Calculated Poisson's ratio, minimum optical phonon frequency and mean nearest-neighbour distance of crystals of space group Cm that contain oxygen

The table below lists the Poisson's ratio, minimum optical phonon frequency and mean nearest-neighbour distance of 17 crystals of space group Cm that contain oxygen, all calculated with MACE-MPA-0 in MACE.

| crystal | Poisson's ratio | min. optical phonon at Γ (cm⁻¹) | mean nearest-neighbour distance (Å) |
|---|---|---|---|
| Na3Cu5O4 | 0.4018 | 50.3 | 1.973 |
| ZrHfNb2O8 | 0.3858 | 67.2 | 2.065 |
| Zn4Cd3CuO8 | 0.3852 | 55.0 | 2.034 |
| Ga2Cd3SnO8 | 0.3744 | 58.6 | 2.051 |
| MgZn3Cd2O6 | 0.3709 | 54.3 | 2.029 |
| MgZn2CdO4 | 0.3689 | 66.1 | 2.018 |
| Ta3NbN4O4 | 0.3549 | 46.2 | 1.964 |
| Y2HfSiO7 | 0.3462 | 89.5 | 1.864 |
| Y2TiSiO7 | 0.3446 | 107.8 | 1.819 |
| Mg2Zn3O5 | 0.3410 | 105.0 | 1.993 |
| LuNb2AlO8 | 0.3407 | 87.8 | 1.932 |
| Y2ZrSiO7 | 0.3350 | 94.0 | 1.875 |
| In2GeSnO7 | 0.3160 | 74.7 | 1.907 |
| Sc2TiSiO7 | 0.3143 | 137.1 | 1.792 |
| LaBi3O8 | 0.3045 | 31.2 | 2.160 |
| Ba3Ti2SnO9 | 0.3024 | 59.6 | 2.149 |
| MgBe3O4 | 0.2922 | 208.9 | 1.690 |

The mean nearest-neighbour distance and the minimum optical phonon frequency tend to move in opposite directions: a larger mean nearest-neighbour distance mostly goes with a lower minimum optical phonon frequency. The trend does not hold for ZrHfNb2O8 and Ta3NbN4O4. Although the mean nearest-neighbour distance of ZrHfNb2O8 is larger (2.065 Å against 1.964 Å), its minimum optical phonon frequency of 67.2 cm⁻¹ is higher than the 46.2 cm⁻¹ of Ta3NbN4O4. The series Y2TiSiO7 107.8 cm⁻¹, Y2ZrSiO7 94.0 cm⁻¹, Y2HfSiO7 89.5 cm⁻¹ replaces one element by the next one down its group, and the minimum optical phonon frequency drops each time. Of the crystals listed, MgBe3O4 has the highest minimum optical phonon frequency (208.9 cm⁻¹) and LaBi3O8 the lowest (31.2 cm⁻¹).